Each row of the table is one of 11 films with (001) faces, and the columns give its work function and density of states near the Fermi level. The numbers were calculated in GPAW with PW91. The crystal structures were relaxed beforehand with a different method, PBE.

<table>
<tr><th>crystal</th><th>crystal structure</th><th>film</th><th>work function (eV)</th><th>DOS within 0.2 eV of the Fermi level (states/eV per atom)</th></tr>
<tr><td>ScSb(001)</td><td>–</td><td>12 Å, Sc at the surface</td><td>4.34</td><td>0.17</td></tr>
<tr><td>TiC(001)</td><td>–</td><td>9 Å, Ti at the surface</td><td>4.48</td><td>0.17</td></tr>
<tr><td>YScSb2(001)</td><td>–</td><td>12 Å, Y at the surface</td><td>4.14</td><td>0.19</td></tr>
<tr><td>TaNb2C3(001)</td><td>I4/mmm</td><td>13.5 Å</td><td>3.73</td><td>0.33</td></tr>
<tr><td>HfN(001)</td><td>rock salt</td><td>6.8 Å</td><td>2.36</td><td>0.34</td></tr>
<tr><td>AuSn4(001)</td><td>Ccce</td><td>13.1 Å</td><td>4.16</td><td>0.52</td></tr>
<tr><td>MnSi(001)</td><td>P2_13</td><td>4.5 Å</td><td>4.43</td><td>0.64</td></tr>
<tr><td>Ta2Mo(001)</td><td>Fmmm</td><td>6.8 Å</td><td>4.72</td><td>1.18</td></tr>
<tr><td>Co2Ni2AuPt(001)</td><td>–</td><td>13 Å, Au at the surface</td><td>5.11</td><td>1.29</td></tr>
<tr><td>Co(001)</td><td>fcc</td><td>5.3 Å</td><td>4.74</td><td>1.49</td></tr>
<tr><td>Rh(001)</td><td>fcc</td><td>11.5 Å</td><td>5.11</td><td>1.53</td></tr>
</table>

As a rule, the density of states near the Fermi level is higher where the work function is larger. This is a tendency, not a strict law. Compare ScSb(001) with HfN(001). Although ScSb(001) has the larger work function (4.34 eV, against 2.36 eV), its density of states near the Fermi level of 0.17 states/eV per atom is lower than the 0.34 states/eV per atom of HfN(001). Likewise, the work function of TiC(001) (4.48 eV) is larger than the work function of AuSn4(001) (4.16 eV), whereas the density of states near the Fermi level of TiC(001) (0.17 states/eV per atom) is lower than that of AuSn4(001) (0.52 states/eV per atom).